**Results for lithium interstitials in crystals that contain oxygen: maximum atomic spin moment and gap between filled and empty levels**

This table collects the maximum atomic spin moment and gap between filled and empty levels of 12 lithium interstitials in crystals that contain oxygen. The values come from PBE calculations carried out in Quantum ESPRESSO 7.5.

```
crystal,crystal structure,defect,max. spin moment of an atom (μB),gap between filled and empty levels (eV)
ZrO2,fluorite,"Li interstitial, cell of 25 atoms",0.06,0.0
YTaO4,P2/c,"Li interstitial, cell of 25 atoms",0.14,0.0
NaLiNb2O6,R3,"Li interstitial, cell of 41 atoms",0.19,0.2
ZrTi3O8,P1,"Li interstitial, cell of 25 atoms",0.20,0.0
MgCO3,R-3c,"Li interstitial, cell of 41 atoms",0.22,1.3
ZrHf2TiO8,Cmm2,"Li interstitial, cell of 25 atoms",0.33,0.0
LiO,P6_3/mmc,"Li interstitial, cell of 33 atoms",0.35,1.0
Li2CuO2,Immm,"Li interstitial, cell of 26 atoms",0.50,0.0
Zr2HfTiO8,Pm,"Li interstitial, cell of 25 atoms",0.51,0.1
Li5VP2O9,I4/mcm,"Li interstitial, cell of 35 atoms",1.77,0.0
Ga2CoO4,spinel,"Li interstitial, cell of 29 atoms",2.34,0.0
MnO,R-3m,"Li interstitial, cell of 29 atoms",3.88,0.0
```

Knowing the gap between filled and empty levels of a crystal in this table says little about its maximum atomic spin moment. The Li interstitial in MnO shows the largest maximum atomic spin moment of the set, 3.88 μB, and the Li interstitial in ZrO2 the smallest, 0.06 μB.